Table of formation energy and minimum direct gap for crystals of 5 elements

The following table gives formation energy and minimum direct gap for 10 crystals of 5 elements, as calculated by ABINIT 10.8.3 at the LDA level. Unlike the other columns, mean atomic mass does not come from the calculations but from the formula. Whether each crystal can be synthesised is not determined by calculations of this kind, and some of them are hypothetical.

```
crystal      structure  mean atomic mass (u)  formation energy (eV/atom)  minimum direct gap (eV)
AlAgH2CO5         Imma                 22.89                       -1.78                     2.62
ZrTiCd2S2O4       I4mm                 49.20                       -2.10                     0.84
NaAlH2CO5         Imma                 14.40                       -2.15                     5.16
LiAlH2CO5         Imma                 12.79                       -2.16                     5.21
ZrTiSn2S2O4       I4mm                 50.46                       -2.16                     1.20
ZrTiPb2S2O4       I4mm                 68.16                       -2.20                     1.80
BaSrTiSnO6        Pmm2                 48.75                       -3.04                     3.25
Ca2ZrTiS2O4       I4mm                 34.74                       -3.05                     2.20
BaSrZrTiO6        Pmm2                 46.00                       -3.58                     2.55
BaSrHfTiO6        Pmm2                 54.73                       -3.66                     2.62
```

Among the crystals listed, minimum direct gap is largest for LiAlH2CO5 and smallest for ZrTiCd2S2O4, with 5.21 eV and 0.84 eV respectively. A larger minimum direct gap mostly goes with a lower mean atomic mass.

BaSrHfTiO6 departs from the tendency relative to Ca2ZrTiS2O4: minimum direct gap 2.62 eV against 2.20 eV, mean atomic mass 54.73 u against 34.74 u. Its mean atomic mass is thus higher although its minimum direct gap is larger. The 7 crystals that contain titanium have a mean minimum direct gap of 2.07 eV. For the others, the mean is 4.33 eV.